Computed Debye temperature, Poisson's ratio and shear modulus for crystals of three elements

We calculated the Debye temperature, Poisson's ratio and shear modulus of 9 crystals of three elements using PET-MAD-S 1.6 as implemented in UPET, and the results are collected in the following table. The mean atomic mass given in the table follows from the composition alone and does not depend on the calculations.

```
crystal            elastic Debye temperature (K)  mean atomic mass (u)  Poisson's ratio  shear modulus (GPa)
VMoN2 (Pnnm)                               782.5                  43.7            0.230               193.78
LiAg4Sb2 (R-3m)                            126.4                  97.4            0.414                 8.30
Pb2SeS (P3m1)                              178.7                 131.4            0.109                21.67
Ti3In3Ir2 (P-62m)                          317.9                 109.1            0.302                63.48
AgInTe2 (P-4m2)                            150.4                 119.5            0.364                12.32
CdSnSb2 (I-42d)                            187.0                 118.7            0.304                19.04
HfTiN2 (P4/mmm)                            565.4                  63.6            0.252               140.14
TiWGe2 (Pmm2)                              332.1                  94.2            0.317                62.09
SrZnF4 (Cmc2_1)                            345.2                  38.2            0.326                28.38
```

Of all entries, LiAg4Sb2 shows the highest Poisson's ratio, 0.414, and Pb2SeS the lowest, 0.109. In general, a higher Poisson's ratio goes along with a lower shear modulus in this set. For Ti3In3Ir2 and Pb2SeS the tendency does not hold. With 0.302, the Poisson's ratio of Ti3In3Ir2 is higher than the 0.109 of Pb2SeS, yet its shear modulus, 63.48 GPa, is higher than 21.67 GPa.